The values of defect formation energy and density of states near the Fermi level in this table are calculated, not measured. They come from r2SCAN runs in VASP for 11 point defects in crystals that contain selenium.

| crystal | crystal structure | defect | defect formation energy (eV) | DOS within 0.4 eV of the Fermi level (states/eV per atom) |
|---|---|---|---|---|
| TaNb3Se8 | P2/m | Se vacancy (site 2 of 4), cell of 23 atoms | 2.57 | 0.566 |
| Nb2PdSe3S3 | – | Se vacancy (site 1 of 3), sheet, cell of 26 atoms | 2.33 | 0.343 |
| Sc5As4Se | I4/m | Sc interstitial, cell of 31 atoms | 4.70 | 0.428 |
| Lu4Se3S | Pm-3m | Lu vacancy (next to 6 Se), cell of 31 atoms | -0.76 | 0.411 |
| KCu4Se3 | P4/mmm | Cu vacancy, cell of 31 atoms | 0.27 | 0.538 |
| NiCuSe2 | P3m1 | Ni vacancy (next to 3 Ni and 3 Se), cell of 35 atoms | 0.49 | 0.555 |
| CuGeAsSe | R3m | Se interstitial, cell of 29 atoms | 2.26 | 0.295 |
| ThSbSe | P4/nmm | Se vacancy, cell of 23 atoms | 4.59 | 0.527 |
| Cu3Se2 | P-42_1m | O interstitial, cell of 31 atoms | 0.01 | 0.528 |
| TlNi2Se2 | I4/mmm | Se-on-Tl antisite, cell of 25 atoms | 1.42 | 0.880 |
| Sc8Se | P-62m | Sc vacancy (13-fold site), cell of 26 atoms | 1.78 | 1.137 |

Knowing the defect formation energy of a crystal in this table says little about its density of states near the Fermi level. The defect formation energy ranges from -0.76 eV for the Lu vacancy in Lu4Se3S to 4.70 eV for the Sc interstitial in Sc5As4Se.

All defects here carry no charge. Atoms are exchanged with the pure elements in computing their energies.